## Calculated minimum direct gap, ionisation energy and electron affinity for films that contain magnesium

Calculated here with rSCAN in VASP 6.6.1: minimum direct gap, ionisation energy and electron affinity of 9 films that contain magnesium, one row per crystal. For the structures, a prior r2SCAN relaxation was used.

| crystal | crystal structure | film | minimum direct gap (eV) | ionisation energy (eV) | electron affinity (eV) |
|---|---|---|---|---|---|
| Mg2Si(311) | antifluorite | 11.4 Å | 0.2 | 3.78 | 3.62 |
| Mg2Ge(110) | antifluorite | 9.0 Å | 0.5 | 4.01 | 3.48 |
| CaMg2Sb2(10-11) | P-3m1 | 14.2 Å | 1.3 | 5.19 | 4.01 |
| Mg5Te3Se2(100) | C2/m | 18.3 Å | 1.6 | 5.41 | 3.79 |
| MgSnAs2(110) | I-42d | 10.8 Å | 1.2 | 5.46 | 4.40 |
| MgO(001) | rock salt | 8.4 Å | 4.2 | 5.54 | 1.32 |
| MgHf2O5(001) | Cmcm | 5.2 Å | 4.2 | 5.76 | 1.98 |
| Mg3Se2S(11-20) | P3m1 | 8.3 Å | 3.5 | 6.55 | 3.12 |
| MgSe(110) | zinc blende | 12.6 Å | 3.3 | 6.55 | 3.25 |

The ionisation energy of MgSnAs2(110) is 5.46 eV, close to the 5.54 eV of MgO(001), yet the minimum direct gap is 1.2 eV for one and 4.2 eV for the other. Sorting by ionisation energy roughly sorts by minimum direct gap as well, with a higher ionisation energy usually meaning a larger minimum direct gap. Not every pair follows the tendency. The ionisation energy of MgSe(110) is higher than that of MgO(001) (6.55 eV versus 5.54 eV), while its minimum direct gap of 3.3 eV is smaller than the 4.2 eV of MgO(001). Mean ionisation energy: 6.17 eV for the 3 crystals that contain selenium, 4.96 eV for all others.